Collected below are the net spin moments per atom of 17 crystals of four elements, obtained from PBEsol calculations carried out with GPAW. The structures used here are those obtained from a preceding relaxation with r2SCAN. The column for mean atomic mass stands apart from the others, being derived from the formula rather than calculated.

| crystal | mean atomic mass (u) | net moment per atom (μB) |
|---|---|---|
| MnCu2GeTe4 (I-42m) | 95.6 | 0.59 |
| Ta2Nb2CrN5 (P-6m2) | 67.0 | 0.05 |
| AlRuBi2O6 (R-3) | 64.2 | 0.10 |
| Ba2CoWO6 (Fm-3m) | 61.3 | 0.30 |
| AlFeBi2O6 (R3) | 59.7 | 0.50 |
| Co3NiSiGe (Pm) | 56.0 | 0.24 |
| Hf2TiMoO8 (Pmm2) | 52.4 | 0.17 |
| Sr2LaRuO6 (R-3) | 51.1 | 0.30 |
| HfTi2TaO8 (C2/m) | 48.6 | 0.07 |
| Li6VBr7Cl (I4mm) | 45.8 | 0.20 |
| Li6VBr4Cl4 (I4/mmm) | 36.9 | 0.20 |
| Li6VBr2Cl6 (Fm-3m) | 31.0 | 0.20 |
| MgZn2CoF8 (P-1) | 30.5 | 0.25 |
| Mg2ZnCoF8 (P-1) | 27.1 | 0.25 |
| Cu2H3ClO3 (P2_1/m) | 23.7 | 0.00 |
| Li7Mn4CoO12 (C2) | 21.6 | 0.58 |
| LiVPO5 (Aem2) | 21.1 | 0.12 |

Of the crystals listed, MnCu2GeTe4 has the largest net spin moment per atom, at 0.59 μB, and Cu2H3ClO3 the smallest, at 0.00 μB. Ordering the crystals by mean atomic mass does not bring any clear order into their values of net spin moment per atom.